### Density and volume per atom of crystals that contain silicon

This table covers 19 crystals that contain silicon. Its columns give the density and volume per atom. The numbers come from rigid-ion Morse calculations run in LAMMPS. One column is different from the others. The mean atomic mass comes from the formula, not from the calculations.

| crystal | mean atomic mass (u) | density (g/cm³) | volume per atom (Å³) |
|---|---|---|---|
| Zr2SiGeO8 (Imm2) | 34 | 5.191 | 11.0 |
| SiO2 (Fd-3m) | 20 | 1.955 | 17.0 |
| Zr2SiGeO8 (I-4m2) | 34 | 5.004 | 11.4 |
| SiO2 (P3_221) | 20 | 2.623 | 12.7 |
| Si3GeO8 (Fmm2) | 24 | 2.119 | 18.6 |
| SiO2 (P1) | 20 | 1.863 | 17.9 |
| SiO2 (P6_3/mmc) | 20 | 1.955 | 17.0 |
| TiSi3O8 (P-6m2) | 22 | 1.948 | 18.5 |
| SiO2 (I-4m2) | 20 | 1.522 | 21.8 |
| Li2Si2O5 (Ccc2) | 17 | 2.398 | 11.5 |
| Mg2SiO4 (P6_3mc) | 20 | 3.001 | 11.1 |
| ZrSi3O8 (Fmm2) | 25 | 1.982 | 21.2 |
| ZnSiO3 (Amm2) | 28 | 3.711 | 12.7 |
| TiZn4SiO8 (F-43m) | 33 | 5.534 | 10.0 |
| Zr2TiSiO8 (I-4m2) | 32 | 4.594 | 11.6 |
| Zn4SiGe3O12 (R3) | 35 | 6.256 | 9.3 |
| SiGe2SnO8 (Pmmn) | 35 | 5.953 | 9.8 |
| Zn3SiO5 (R3m) | 34 | 4.869 | 11.5 |
| Ba2SiO4 (I4/mmm) | 52 | 6.109 | 14.2 |

Which crystal has the largest volume per atom? The answer is SiO2 (I-4m2), with 21.8 Å³. The smallest volume per atom is found for Zn4SiGe3O12, with 9.3 Å³. The volume per atom and the density tend to move in opposite directions. Where the volume per atom is larger, the density is usually lower. A few crystals may not follow this. Here is one exception. The volume per atom of Ba2SiO4 is 14.2 Å³, and that of Mg2SiO4 is 11.1 Å³. So Ba2SiO4 has the larger volume per atom. But the density of Ba2SiO4 is higher: 6.109 g/cm³, compared with 3.001 g/cm³ for Mg2SiO4. The atoms of Ba2SiO4 have a mean mass of 52 u. For Mg2SiO4, the mean mass is 20 u. This difference makes Ba2SiO4 the denser crystal. It does so even though Ba2SiO4 has the larger volume per atom. Density is simply mean atomic mass divided by volume per atom. Look at Li2Si2O5 and Zr2TiSiO8. They nearly share the same volume per atom: 11.5 Å³ against 11.6 Å³. But the density of Li2Si2O5 is 2.398 g/cm³, while that of Zr2TiSiO8 is 4.594 g/cm³. Now split the table into two groups. 4 crystals contain zinc. Their mean volume per atom is 10.9 Å³. The remaining crystals have a mean volume per atom of 15.0 Å³.